**Crystals of two elements: calculated elastic constant C12, Young's modulus, Fermi velocity and elastic constant C11**

Below, 6 crystals of two elements are listed together with their elastic constant C12, Young's modulus, Fermi velocity and elastic constant C11, which were obtained from vdW-DF-C09 calculations in SIESTA.

\begin{tabular}{lrrrr}
\hline
crystal & C12 (GPa) & Young's modulus (GPa) & mean Fermi velocity (×10⁵ m/s) & C11 (GPa) \\
\hline
LiLa & 23.03 & 34 & 3.75 & 31 \\
LaCu & 50.28 & 37 & 4.83 & 69 \\
LaAg & 63.73 & 38 & 4.81 & 73 \\
AgPb & 67.61 & 32 & 11.46 & 76 \\
LaAu & 74.68 & 49 & 6.07 & 94 \\
CdAg & 99.07 & 76 & 14.85 & 110 \\
\hline
\end{tabular}

A tendency is seen for the elastic constant C12 to rise with the Fermi velocity: a higher Fermi velocity mostly goes with a higher elastic constant C12. One exception is given by LaCu, whose Fermi velocity (4.83 ×10⁵ m/s) is higher than that of LaAg (4.81 ×10⁵ m/s) while its elastic constant C12 (50.28 GPa) is lower than that of LaAg (63.73 GPa). For CdAg a Fermi velocity of 14.85 ×10⁵ m/s was obtained, the highest in the set, and for LiLa one of 3.75 ×10⁵ m/s, the lowest. No monotonic trend of the Fermi velocity is found down the group in the series LaCu 4.83 ×10⁵ m/s, LaAg 4.81 ×10⁵ m/s, LaAu 6.07 ×10⁵ m/s. The mean Fermi velocity is 10.37 ×10⁵ m/s for the 3 crystals that contain silver and 4.88 ×10⁵ m/s for all others.